**Table of density of states near the Fermi level and defect formation energy for point defects in crystals that contain hafnium**

The following table holds the density of states near the Fermi level and defect formation energy of 14 point defects in crystals that contain hafnium. Each value was obtained from a PBE calculation in Quantum ESPRESSO 7.5.

| crystal | crystal structure | defect | DOS within 0.4 eV of the Fermi level (states/eV per atom) | defect formation energy (eV) |
|---|---|---|---|---|
| HfTiC2 | R-3m | H interstitial, cell of 29 atoms | 0.16 | 0.610 |
| Hf4C3N | Pm-3m | Hf interstitial, cell of 33 atoms | 0.25 | 11.683 |
| HfTiCN | R3m | N interstitial, cell of 29 atoms | 0.27 | 2.544 |
| Hf4TiCN4 | R3m | C-on-N antisite (site 3 of 4), cell of 30 atoms | 0.28 | 1.112 |
| HfTaN2 | P-6m2 | Hf vacancy, cell of 35 atoms | 0.29 | 1.046 |
| Hf3TiC4 | R-3m | Hf vacancy (site 2 of 2), cell of 31 atoms | 0.30 | 9.453 |
| Zr2Hf3N5 | R-3m | N vacancy (site 2 of 3), cell of 29 atoms | 0.34 | 3.149 |
| Hf4SiCN2 | C2/m | Si-on-N antisite, cell of 24 atoms | 0.35 | 3.386 |
| Hf3TiN4 | Pm-3m | H interstitial, cell of 33 atoms | 0.36 | 1.608 |
| HfTi3CN3 | P4/mmm | C vacancy, cell of 31 atoms | 0.42 | 0.880 |
| HfTiW4 | F-43m | W-on-Hf antisite, cell of 24 atoms | 0.53 | 1.608 |
| SrHfRu2Si2 | P4mm | Si-on-Ru antisite, cell of 24 atoms | 0.60 | 1.391 |
| Hf2Ge | I4/mcm | Hf vacancy, −2% biaxial strain in the (001) plane, cell of 23 atoms | 0.68 | 2.743 |
| Hf | hcp | H interstitial, cell of 37 atoms | 0.90 | -0.339 |

The density of states near the Fermi level is highest for the H interstitial in Hf (0.90 states/eV per atom). It is lowest for the H interstitial in HfTiC2 (0.16 states/eV per atom). In these data, the density of states near the Fermi level and the defect formation energy appear unrelated. Of the crystals in the table, 7 contain carbon. Their density of states near the Fermi level averages 0.29 states/eV per atom, against 0.53 states/eV per atom for the others.

All defects considered here carry no charge. Their energies are given for exchange of atoms with the pure elements.